# Results for crystals of four elements: elastic constant C12 and maximum zone-centre phonon frequency without LO shift

Each of the 13 crystals of four elements in the table has its elastic constant C12 and maximum zone-centre phonon frequency without LO shift listed, as calculated with PET-OMat-S in UPET.

| crystal | C12 (GPa) | max. phonon at Γ, no LO shift (cm⁻¹) |
|---|---|---|
| MnAl2Pt4Ru (R-3m) | 201 | 293.1 |
| Ti4CrFe2Ni (R3m) | 121 | 282.0 |
| CoNi2WSi8 (P4mm) | 109 | 398.4 |
| LiAlCo4Se8 (F-43m) | 60 | 325.6 |
| SrCdSn2P4 (I-4) | 41 | 324.6 |
| HfTi2RuO8 (P422) | 168 | 694.0 |
| B3AsPN (P3m1) | 144 | 937.2 |
| Mn6ZnGeC2 (P4/mmm) | 68 | 705.0 |
| MnFeCo3Ni3 (P-4m2) | 127 | 280.5 |
| Al3CuAg3Pt (P4mm) | 111 | 268.8 |
| Al6Co2NiIr3 (P-3m1) | 150 | 342.4 |
| Mn2CuAuAs2 (P-4m2) | 103 | 208.1 |
| RbVCuN2 (P-4m2) | 73 | 520.4 |

We see no clear relation between the elastic constant C12 and the maximum zone-centre phonon frequency without LO shift here. For the elastic constant C12, the two ends of the table are SrCdSn2P4 at 41 GPa and MnAl2Pt4Ru at 201 GPa.